### Density of states near the Fermi level and volume per atom for crystals of four elements

The values in the table are not measured but calculated: density of states near the Fermi level and volume per atom for 14 crystals of four elements, obtained with PBEsol in the unnamed code. Unlike the other columns, the mean atomic mass comes straight from the formula and not from the calculations.

| crystal | DOS within 0.2 eV of the Fermi level (states/eV per atom) | mean atomic mass (u) | volume per atom (Å³) |
|---|---|---|---|
| LiYbRhSb (F-43m) | 2.964 | 101 | 17.61 |
| ZrVMoN3 (Imm2) | 0.616 | 47 | 10.35 |
| Ti3NbSi2Ge2 (Pmmm) | 0.612 | 55 | 15.19 |
| ZrCrMoN3 (Imm2) | 0.603 | 47 | 10.08 |
| CuAuPd4Sn2 (Pmmm) | 0.579 | 115 | 15.83 |
| Al4CoNiRu2 (I4/mmm) | 0.504 | 53 | 12.41 |
| HfWMoN3 (Imm2) | 0.497 | 83 | 10.98 |
| TiTaMo2Si4 (Pmm2) | 0.419 | 67 | 14.79 |
| NiCuAgSn (P2_1/m) | 0.402 | 87 | 14.75 |
| TaNb3CN3 (P3m1) | 0.349 | 64 | 13.04 |
| BaPbNCl (Pmm2) | 0.270 | 98 | 26.30 |
| HfNbAlN3 (P3m1) | 0.180 | 57 | 10.23 |
| Ga2In2Sb3As (R3m) | 0.075 | 101 | 30.09 |
| In2BAsP2 (Cm) | 0.037 | 63 | 20.64 |

The largest volume per atom in the table is that of Ga2In2Sb3As, at 30.09 Å³. At the other end stands ZrCrMoN3, with 10.08 Å³. Crystals with a higher mean atomic mass mostly have a larger volume per atom as well. Check HfWMoN3 and Ti3NbSi2Ge2 for yourself. HfWMoN3 has the higher mean atomic mass (83 u, against 55 u for Ti3NbSi2Ge2), yet its volume per atom (10.98 Å³) is smaller than that of Ti3NbSi2Ge2 (15.19 Å³). Likewise, NiCuAgSn and In2BAsP2 do not follow the tendency. For NiCuAgSn we find a mean atomic mass of 87 u and a volume per atom of 14.75 Å³, for In2BAsP2 a mean atomic mass of 63 u and a volume per atom of 20.64 Å³. So NiCuAgSn has the higher mean atomic mass, while its volume per atom is smaller. Splitting the table helps: the 4 crystals that contain molybdenum average 11.55 Å³ in volume per atom, while the others average 17.61 Å³. These results do not settle whether each crystal can be made, and a few of them exist only on paper.